**The volume per atom and bulk modulus of crystals that contain scandium**

The table below lists the volume per atom and bulk modulus of 8 crystals that contain scandium, all calculated with PBEsol in CP2K.

```
crystal,volume per atom (Å³),bulk modulus (GPa)
Sc3AlO6 (R3),10.8,192
ScInN2 (P4/mmm),12.1,192
ScIn3N4 (Pm-3m),12.4,182
ScAuO2 (R-3m),13.6,149
ScCu (CsCl type),16.6,100
LaScO3 (P-6m2),18.5,116
ScAu (CsCl type),18.8,120
LaScAl4 (F-43m),20.3,75
```

LaScAl4 has the largest volume per atom in the table, at 20.3 Å³, and Sc3AlO6 has the smallest volume per atom, at 10.8 Å³. As a rule, though not a strict one, the bulk modulus decreases as the volume per atom increases. One departure concerns ScAu and ScCu. With 18.8 Å³, ScAu has a larger volume per atom than ScCu with 16.6 Å³, but its bulk modulus is higher: 120 GPa compared with 100 GPa.